### Results for crystals that contain niobium: densities of states near the Fermi level

For this report I calculated the densities of states near the Fermi level of 9 crystals that contain niobium with LDA, using SIESTA 5.4.2, and the results are collected in the table. All structures were taken from an earlier relaxation with PBEsol. I did not calculate the mean atomic mass, since it can be worked out from the chemical formula alone.

```
crystal       structure  DOS within 0.2 eV of the Fermi level (states/eV per atom)  mean atomic mass (u)
TiNb2C3           P-3m1                                                      0.335                 44.95
NbMo3C2N2          P3m1                                                      0.328                 54.10
ZrNb2C3           P-3m1                                                      0.315                 52.18
Ti2NbN3           P-3m1                                                      0.428                 38.44
Ti2NbC2N           I4mm                                                      0.348                 37.78
TiNbN2           P4/nmm                                                      0.436                 42.20
ZrNb2MoN4         P-3m1                                                      0.378                 53.63
NbCo2       cubic Laves                                                      1.556                 70.26
NbSi4Ge2C3         P3m1                                                      0.383                 38.65
```

As far as this table shows, the density of states near the Fermi level does not follow the mean atomic mass in any obvious way. At the top of the range for density of states near the Fermi level is NbCo2 with 1.556 states/eV per atom, and at the bottom is ZrNb2C3 with 0.315 states/eV per atom.